Results for point defects in crystals that contain tellurium: maximum gap near the Fermi level, distance to the site's neighbours and change in volume per atom

For 9 point defects in crystals that contain tellurium, the table gives the maximum gap near the Fermi level, distance to the site's neighbours and change in volume per atom as calculated with HSE06 in VASP.

| crystal | crystal structure | defect | max. gap near the Fermi level (eV) | mean distance to neighbours (Å) | change in volume (%) |
|---|---|---|---|---|---|
| BeTe | zinc blende | 12.5% S | 2.5 | 2.2197 | -4.664 |
| Ag2HgSiTe2Se2 | C2 | Cu-doped, cell of 32 atoms | 0.8 | 2.5917 | -2.149 |
| AgInTe2 | P-4m2 | Ga-doped, cell of 32 atoms | 0.7 | 2.6643 | -1.264 |
| Bi2TeO2 | I4/mmm | 25% Sb | 0.5 | 2.1297 | -0.558 |
| PbTe | rock salt | P-doped, cell of 32 atoms | 1.3 | 3.1196 | -0.092 |
| VAg3Te4 | P-43m | 12.5% Bi | 0.9 | 2.7798 | 0.163 |
| CuAgHgGeTe4 | I-4 | Cd-doped, cell of 40 atoms | 0.5 | 2.8660 | 0.315 |
| InCuTe2 | I-42d | 12.5% Bi | 0.3 | 2.7695 | 0.649 |
| ZnTe | zinc blende | 6.25% Ga | 1.6 | 2.7884 | 1.394 |

As a tendency, crystals whose change in volume per atom is larger also have a larger distance to the site's neighbours. An exception is InCuTe2 with 12.5% Bi: its change in volume per atom is larger than that of P-doped PbTe (0.649 % against -0.092 %), yet its distance to the site's neighbours is smaller (2.7695 Å against 3.1196 Å). A further exception is Bi2TeO2 with 25% Sb. Its change in volume per atom of -0.558 % is larger than that of Cu-doped Ag2HgSiTe2Se2 (-2.149 %), yet its distance to the site's neighbours of 2.1297 Å is smaller than the 2.5917 Å of Cu-doped Ag2HgSiTe2Se2. Of the crystals listed, P-doped PbTe has the largest distance to the site's neighbours, at 3.1196 Å, and Bi2TeO2 with 25% Sb the smallest distance to the site's neighbours, at 2.1297 Å.